The table below lists the density, electron–phonon coupling constant, phonon-limited resistivity at 300 K and formation energy of 8 crystals that contain zirconium, calculated with r2SCAN in the unnamed code.

| crystal | structure | density (g/cm³) | electron–phonon coupling λ | resistivity from phonons at 300 K (μΩ cm) | formation energy (eV/atom) |
|---|---|---|---|---|---|
| ZrTiIrMo | F-43m | 10.77 | 0.732 | 23.50 | -0.5833 |
| Zr3WSi2 | Fmm2 | 8.01 | 0.406 | 35.27 | -0.6288 |
| ZrRu2Si2 | I4/mmm | 7.48 | 0.424 | 20.50 | -0.8417 |
| ZrNb2C3 | P-3m1 | 7.34 | 0.728 | 29.11 | -0.8351 |
| Zr5C2N3 | P-6m2 | 6.77 | 0.764 | 61.17 | -1.0659 |
| ZrTi2N3 | P-3m1 | 6.13 | 0.749 | 20.23 | -1.9005 |
| ZrTi3N4 | I4/mmm | 5.91 | 0.905 | 22.40 | -1.8880 |
| ZrVSi2 | P4/mmm | 4.78 | 1.347 | 98.17 | -0.2101 |

Crystals with a larger electron–phonon coupling constant tend to have a lower density. One exception is ZrTiIrMo, whose electron–phonon coupling constant of 0.732 is larger than the 0.424 of ZrRu2Si2, whilst its density, 10.77 g/cm³, is higher than 7.48 g/cm³. With 10.77 g/cm³, the density of ZrTiIrMo is the highest in this table. The density of ZrVSi2, 4.78 g/cm³, is the lowest.